### Results for niobium vacancies in crystals that contain phosphorus: defect formation energy and density of states near the Fermi level

For each of 6 niobium vacancies in crystals that contain phosphorus, we calculated the defect formation energy and density of states near the Fermi level with PBEsol, using VASP, and the results are collected in the table below.

| crystal | crystal structure | defect | defect formation energy (eV) | DOS within 0.4 eV of the Fermi level (states/eV per atom) |
|---|---|---|---|---|
| Nb2PC | P6_3/mmc | Nb vacancy, cell of 31 atoms | 4.0 | 0.275 |
| Nb2AsP | Imm2 | Nb vacancy (next to 2 As and 4 P), −0.75% biaxial strain in the (001) plane, cell of 35 atoms | 4.4 | 0.445 |
| NbPS | Immm | Nb vacancy, cell of 29 atoms | 2.6 | 0.304 |
| TaNb3AsP3 | Pmm2 | Nb vacancy (next to 6 P), cell of 31 atoms | 4.9 | 0.416 |
| Nb4AsP3 | Pmm2 | Nb vacancy (site 1 of 4), cell of 31 atoms | 4.9 | 0.464 |
| TaNbAsP | Imm2 | Nb vacancy, cell of 35 atoms | 4.3 | 0.394 |

If you sort the table by defect formation energy, you will find that a higher defect formation energy generally means a higher density of states near the Fermi level. Not every pair follows this pattern. Compare the Nb vacancy in Nb2PC and the Nb vacancy in NbPS: the Nb vacancy in Nb2PC has the higher defect formation energy, 4.0 eV to 2.6 eV, and still its density of states near the Fermi level, 0.275 states/eV per atom, is lower than the 0.304 states/eV per atom of the Nb vacancy in NbPS. Each defect here is neutral, and its energy is counted for atoms exchanged with the pure elements.